The Young's modulus and lattice parameter a of crystals with the fluorite structure

The following table summarises the Young's modulus and lattice parameter a obtained so far for 13 crystals with the fluorite structure. Every value comes from a calculation with MACE-MPA-0, run in MACE.

| crystal | Young's modulus (GPa) | a (Å) |
|---|---|---|
| SrI2 | 12.94 | 8.05 |
| SrBr2 | 22.19 | 7.44 |
| AuSn2 | 38.05 | 6.80 |
| PtSn2 | 64.86 | 6.56 |
| PbF2 | 65.08 | 6.01 |
| NiAs2 | 58.74 | 5.90 |
| NiPt2 | 58.12 | 5.77 |
| HgF2 | 35.82 | 5.67 |
| NiSi2 | 135.81 | 5.45 |
| ZrO2 | 219.86 | 5.16 |
| SnO2 | 195.13 | 5.10 |
| NbO2 | 171.92 | 5.05 |
| AuO2 | 164.46 | 5.04 |

The table suggests that a higher Young's modulus goes, more often than not, with a smaller lattice parameter a. This tendency does not hold everywhere. PtSn2 has a higher Young's modulus than HgF2 (64.86 GPa against 35.82 GPa), yet its lattice parameter a of 6.56 Å is larger than the 5.67 Å of HgF2. With a Young's modulus of 219.86 GPa against 164.46 GPa for AuO2, ZrO2 too has the higher Young's modulus of its pair, and yet its lattice parameter a, at 5.16 Å, is larger than the 5.04 Å found for AuO2.